The following values of formation energy and maximum zone-centre phonon frequency without LO shift were obtained from MACE-MPA-0 calculations in MACE 0.3.16 for 7 crystals of 5 elements.

| crystal | structure | formation energy (eV/atom) | max. phonon at Γ, no LO shift (cm⁻¹) |
|---|---|---|---|
| SrCaScIrO6 | F-43m | −2.49 | 796.42 |
| ZrHfRuPb3O9 | P3m1 | −2.13 | 735.07 |
| ScAl2CNO | R-3m | −1.70 | 679.59 |
| Na12CuAgHg2O8 | Amm2 | −1.11 | 589.34 |
| CaGeSnPb5O2 | Amm2 | −0.58 | 390.63 |
| BaCaYTaO6 | F-43m | −3.22 | 824.41 |
| YAl2Ga2InP6 | Cm | −0.50 | 411.91 |

Among these crystals, the maximum zone-centre phonon frequency without LO shift of BaCaYTaO6 is the highest, at 824.41 cm⁻¹. That of CaGeSnPb5O2 is the lowest, at 390.63 cm⁻¹. In most cases, the crystals with a higher maximum zone-centre phonon frequency without LO shift are those with a lower formation energy. The tendency does not hold for every pair. For YAl2Ga2InP6, the maximum zone-centre phonon frequency without LO shift is higher than for CaGeSnPb5O2 (411.91 cm⁻¹ and 390.63 cm⁻¹), but the formation energy is higher (−0.50 eV/atom and −0.58 eV/atom).